## Calculated formation energy, volume per atom and density of crystals of space group Pm-3

Values of formation energy, volume per atom and density are given for 6 crystals of space group Pm-3. They were obtained from OFR2 calculations run in VASP 6.6.1.

```
crystal	formation energy (eV/atom)	volume per atom (Å³)	density (g/cm³)
IrMo7	-0.0201	15.4	11.6
IrW7	0.0305	15.7	19.6
Ti7Ir	-0.1856	16.1	6.8
Ta7Ir	-0.2338	17.4	17.4
Nb6AlSb	-0.2575	17.6	8.3
Nb6AlSn	-0.2048	17.7	8.2
```

The volume per atom is largest for Nb6AlSn and smallest for IrMo7, at 17.7 Å³ and 15.4 Å³ respectively. Crystals with a larger volume per atom tend to have a lower formation energy. A deviation: IrW7 has volume per atom 15.7 Å³ and formation energy 0.0305 eV/atom, while IrMo7 has volume per atom 15.4 Å³ and formation energy -0.0201 eV/atom. Although the volume per atom of IrW7 is larger, its formation energy is higher.